This table gives density and volume per atom for 10 crystals of space group P-62m that contain cobalt. The values are not measured. They were calculated with PBEsol, using VASP. Unlike the other columns, the mean atomic mass is fixed by the formula and needs no calculation.

```
crystal      mean atomic mass (u)  density (g/cm³)  volume per atom (Å³)
Li6CoSb2                     38.2            3.654                  17.4
Sc12MnCoTe4                  64.7            5.126                  20.9
Sc6CoTe2                     64.9            5.173                  20.8
TiCoSi                       45.0            5.943                  12.6
Zr6AlCoSb                    83.9            6.930                  20.1
FeCoP                        48.6            7.680                  10.5
CoNiP                        49.5            7.885                  10.4
CoPdSi                       64.5            8.755                  12.2
Fe5Co                        56.4            9.556                   9.8
Hf3Co3SiGe2                  98.4           11.346                  14.4
```

- The table shows a tendency for the volume per atom to decrease as the density increases. Some crystals do not fit this tendency.
- Compare Hf3Co3SiGe2 and FeCoP. Hf3Co3SiGe2 has the higher density, 11.346 g/cm³ against 7.680 g/cm³. Its volume per atom, however, is larger: 14.4 Å³ against 10.5 Å³.
- Why is Hf3Co3SiGe2 denser than FeCoP? Its atoms are heavier on average, with a mean atomic mass of 98.4 u compared with 48.6 u. Since density is the mean atomic mass divided by the volume per atom, this outweighs the larger volume per atom of Hf3Co3SiGe2.
- The largest volume per atom in the table belongs to Sc12MnCoTe4 (20.9 Å³), and the smallest to Fe5Co (9.8 Å³).